Listed below are 10 crystals that contain indium with their longitudinal speed of sound and formation energy, as obtained from PET-OMAD-S calculations in UPET.

| crystal | structure | longitudinal speed of sound (km/s) | formation energy (eV/atom) |
|---|---|---|---|
| In5As2P3 | Cm | 4.4 | -0.199 |
| V4InC3 | P6_3/mmc | 7.3 | -0.516 |
| AlInP2 | R3m | 5.7 | -0.362 |
| Sc3Ga2InN6 | Cm | 7.6 | -1.013 |
| Al7InSb7As | Cm | 4.5 | -0.139 |
| Zn2InAgSe4 | I-42m | 3.9 | -0.508 |
| HfInIrRu | F-43m | 4.8 | -0.578 |
| In2Cd | antifluorite | 2.5 | 0.053 |
| Sc2AlInN4 | P3m1 | 6.8 | -1.203 |
| AlIn2As2N | Cm | 4.7 | -0.240 |

A tendency is seen for the longitudinal speed of sound to be lower where the formation energy is higher. One deviation is found for Al7InSb7As and Zn2InAgSe4. The formation energy is -0.139 eV/atom for Al7InSb7As and -0.508 eV/atom for Zn2InAgSe4, while the longitudinal speed of sound is 4.5 km/s and 3.9 km/s, so the longitudinal speed of sound of Al7InSb7As is higher despite its higher formation energy. V4InC3 and Zn2InAgSe4 have nearly the same formation energy (-0.516 eV/atom and -0.508 eV/atom), but clearly different values of the longitudinal speed of sound (7.3 km/s and 3.9 km/s). A mean formation energy of -0.819 eV/atom is obtained for the 3 crystals that contain nitrogen, compared with -0.321 eV/atom for the others.